The table below lists the distance to the site's neighbours and change in volume per atom of 18 point defects in crystals that contain phosphorus, calculated with PET-OMat-S in UPET 0.3.1.

```
crystal     crystal structure                                                defect  mean distance to neighbours (Å)  change in volume (%)
CaCuP                P6_3/mmc                                              12.5% Cd                             2.49                  3.30
InCuPI             I2_12_12_1                                                25% Zn                             2.35                  3.27
Ga2In2AsP3               Cmm2                            Te-doped, cell of 32 atoms                             2.78                  1.86
Ti2PN                    R-3m                                                25% Se                             2.59                  1.80
AlGa4P5                   R3m                                              8.33% Sn                             2.53                  1.65
Ca5P8                    C2/m                            La-doped, cell of 26 atoms                             3.08                  0.93
Ga3As2P                    Cm                            Ge-doped, cell of 36 atoms                             2.43                  0.84
AlIn4P5                   R3m                                                 5% Ge                             2.53                  0.73
CaAgPO4                  Cmcm                            Mg-doped, cell of 28 atoms                             2.04                  0.62
Fe2P                   P4/nmm                                              6.25% Mn                             2.22                  0.21
GaIn3P4                  Amm2                                              8.33% Sn                             2.54                  0.11
AlInSbP                    Cm  11.1% Hg, +2.25% biaxial strain in the (11-20) plane                             2.69                 -0.08
Ga4As3P                 P-43m                            Si-doped, cell of 32 atoms                             2.39                 -0.27
TiCrP                   P-62m                            Mn-doped, cell of 27 atoms                             2.63                 -0.40
GaAlP2                  P-4m2                                                25% Fe                             2.31                 -1.36
Ga2In2Sb3P                R3m                                               16.7% S                             2.55                 -2.43
AlGaPN                 Pmn2_1                                                25% Mn                             1.97                 -2.85
Ca2PI                    R-3m                                                25% Se                             3.16                 -4.22
```

Comparing the columns for change in volume per atom and distance to the site's neighbours reveals no consistent trend. Among the entries, CaCuP with 12.5% Cd has the largest change in volume per atom, at 3.30 %, and Ca2PI with 25% Se has the smallest change in volume per atom, at -4.22 %.